### Computed Debye temperature and elastic constant C11 of crystals that contain tantalum

For 14 crystals that contain tantalum, Debye temperature and elastic constant C11 were calculated with PET-OMAD-S in UPET. The table sums up what came out.

```
crystal      structure  elastic Debye temperature (K)  C11 (GPa)
Rb3TaO8          I-42m                            200       62.8
TiTaAlW          F-43m                            257      184.5
TaCu              R-3m                            225      252.7
TaNbP2          P4/mmm                            337      259.9
Ta2Be           I4/mcm                            358      282.2
Zr2Ta3Si2C3        R3m                            351      286.3
Ta6AlSb           Pm-3                            300      333.2
TiTaRuW          F-43m                            325      348.9
TiTaN             P31m                            482      383.2
TaNbVC2            R3m                            492      419.7
ZrTaN2             P-6                            551      425.3
TaWN            P4/nmm                            444      487.0
TiTaN2           P-6m2                            624      517.1
HfTa3C4          Pm-3m                            498      633.2
```

- The Debye temperature is highest for TiTaN2, at 624 K, and lowest for Rb3TaO8, at 200 K.
- In most cases a higher Debye temperature goes along with a higher elastic constant C11.
- Compare Ta2Be with TiTaRuW: Ta2Be has the higher Debye temperature, 358 K against 325 K, and still its elastic constant C11 is lower, 282.2 GPa against 348.9 GPa.
- The 4 crystals that contain nitrogen have a mean Debye temperature of 525 K, against 334 K for the rest.

Keep in mind that these calculations cannot show whether all of these crystals can be made. Some of them exist only on paper.